Listed below are 14 crystals of space group I4mm together with their density, formation energy and volume per atom, as obtained from calculations with PET-OMat-S in UPET. The mean atomic mass in the table is not a calculated result but follows directly from the chemical formula.

```
crystal,density (g/cm³),formation energy (eV/atom),volume per atom (Å³),mean atomic mass (u)
Cs2InBiBr5Cl,4.0,-1.38,42.330,102.5
Cs2SnI5Cl,4.1,-1.16,47.271,117.2
Ti2VC2N,5.3,-1.04,9.617,30.8
BaNi2SiGe,5.9,-0.47,19.999,71.1
GaIn4As4P,6.3,-0.01,22.784,86.0
Zr4Ti4Cu3Ag,6.6,-0.05,17.986,71.2
MnAlMo,7.3,-0.22,13.566,59.3
Al3NiW,7.6,-0.17,14.174,64.7
InCuSn,7.7,0.08,21.335,99.0
Mn4FeCo4Ni4Cu3,8.4,0.03,11.581,58.5
Sc2Hf2Cu3Ag,8.6,-0.15,17.910,93.2
Sc2Hf2CuAg3,8.9,-0.10,19.379,104.3
Ta2NbSiC2,9.9,-0.32,14.172,84.5
Hf4Ti3C3N4,10.0,-1.43,11.272,67.8
```

In general, the mean atomic mass is higher where the volume per atom is larger. A counterexample is provided by BaNi2SiGe and Sc2Hf2Cu3Ag. The former has the larger volume per atom, 19.999 Å³ as opposed to 17.910 Å³, but the lower mean atomic mass, 71.1 u as opposed to 93.2 u. Among the entries, Cs2SnI5Cl has the largest volume per atom, at 47.271 Å³, and Ti2VC2N has the smallest volume per atom, at 9.617 Å³. The 3 crystals that contain indium have a mean volume per atom of 28.816 Å³, compared with 17.902 Å³ for the remaining ones.